This memo covers 16 point defects in crystals that contain sulfur. For each one the table gives the distance to the site's neighbours and maximum atomic spin moment, calculated with r2SCAN in the unnamed plane-wave code.

\begin{tabular}{lrrrr}
\hline
crystal & crystal structure & defect & mean distance to neighbours (Å) & max. spin moment of an atom (μB) \\
\hline
MgZnCd2S4 & P3m1 & Mn-doped, cell of 32 atoms & 2.4593 & 4.247 \\
Cu2ZnSnS4 & I-4 & Co-doped, cell of 32 atoms & 2.2858 & 2.299 \\
ZnS & P6\_3mc & Ni-doped, cell of 32 atoms & 2.2781 & 1.379 \\
HgS & zinc blende & Pt-doped, cell of 32 atoms & 2.3565 & 0.808 \\
Na2SO4 & Fddd & N-doped, cell of 28 atoms & 1.5585 & 0.459 \\
Lu4S5O & C2 & 20\% As & 2.8651 & 0.399 \\
ZrP2S6 & P4\_2/m & Pb-doped, cell of 36 atoms & 2.6104 & 0.365 \\
Ge2Se3S & C2 & 4.17\% As & 2.4381 & 0.345 \\
MgBe4Se4S & Imm2 & P-doped, cell of 50 atoms & 2.3413 & 0.268 \\
Cd2TeS & P3m1 & 16.7\% Sb, +3\% biaxial strain in the (0001) plane & 2.8290 & 0.238 \\
Na2H6SeSO10 & P1 & Pb-doped, cell of 40 atoms & 2.5998 & 0.238 \\
Na4SeSO8 & F222 & F-doped, cell of 28 atoms & 2.1859 & 0.217 \\
Cu2AgPS4 & Pmn2\_1 & Sb-doped, cell of 32 atoms & 2.5516 & 0.176 \\
PtS & P4\_2/mmc & Si-doped, cell of 32 atoms & 2.3126 & 0.167 \\
AlCuHg2S4 & I-4 & Au-doped, cell of 40 atoms & 2.5029 & 0.161 \\
AgCSN & C2/c & Sb-doped, cell of 32 atoms & 2.1082 & 0.127 \\
\hline
\end{tabular}

Within this table, the distance to the site's neighbours does not follow the maximum atomic spin moment in either direction. The 3 crystals that contain zinc have a mean maximum atomic spin moment of 2.642 μB. For the others the mean is 0.305 μB.